The table lists the volume per atom and maximum zone-centre phonon frequency without LO shift of 14 crystals of space group P3m1 that contain nitrogen, calculated with LDA in CP2K.

```
crystal   volume per atom (Å³)  max. phonon at Γ, no LO shift (cm⁻¹)
In2SbN                    23.1                                 472.7
Al2PN                     14.6                                 651.9
Al3AsPN                   17.1                                 675.7
In2PN                     19.8                                 502.3
GaAlN2                    10.7                                 716.4
In3P2N                    21.5                                 507.2
YAl2GaN4                  12.1                                 803.4
YGaN2                     14.3                                 646.6
AlGaInN3                  12.2                                 771.8
In2AsN                    20.9                                 489.5
ScAl2N3                   11.4                                 779.5
Al3SbAsN                  19.5                                 671.2
YAl2N3                    12.4                                 788.5
GaInAsN                   18.3                                 486.4
```

- Across the table, volume per atom and maximum zone-centre phonon frequency without LO shift tend to run in opposite directions: crystals with a larger volume per atom mostly have a lower maximum zone-centre phonon frequency without LO shift.
- In3P2N and GaInAsN run counter to this trend. The volume per atom is 21.5 Å³ for In3P2N and 18.3 Å³ for GaInAsN, whereas the maximum zone-centre phonon frequency without LO shift is 507.2 cm⁻¹ and 486.4 cm⁻¹, so that the maximum zone-centre phonon frequency without LO shift of In3P2N is higher despite its larger volume per atom.
- In2PN (19.8 Å³) and Al3SbAsN (19.5 Å³) are nearly matched in volume per atom. Their maximum zone-centre phonon frequency without LO shift, by contrast, is 502.3 cm⁻¹ and 671.2 cm⁻¹, respectively.